**Notes on Young's modulus and mean nearest-neighbour distance of crystals of space group C2 that contain oxygen**

I used SevenNet with SevenNet-l3i5 to calculate the Young's modulus and mean nearest-neighbour distance of the 9 crystals of space group C2 that contain oxygen in this table.

```
crystal     Young's modulus (GPa)  mean nearest-neighbour distance (Å)
Sc4Se2SO3                    75.5                                 2.26
NaLiTaNbO6                   57.8                                 2.02
LaYNb2O8                    107.2                                 1.99
LaLuNb2O8                   115.0                                 1.98
Y2TaNbO8                    156.2                                 1.98
YTiTa2O8                    124.1                                 1.97
V2MnNiO7                     90.8                                 1.81
ScAlSi2O7                   190.3                                 1.70
AlInN2O8                     43.9                                 1.47
```

Of all entries, Sc4Se2SO3 comes out with the largest mean nearest-neighbour distance (2.26 Å). The smallest mean nearest-neighbour distance is that of AlInN2O8, at 1.47 Å. I see no clear relation between mean nearest-neighbour distance and Young's modulus in this table.

Some of these crystals exist only on paper, and calculations of this kind cannot show which of them can be made.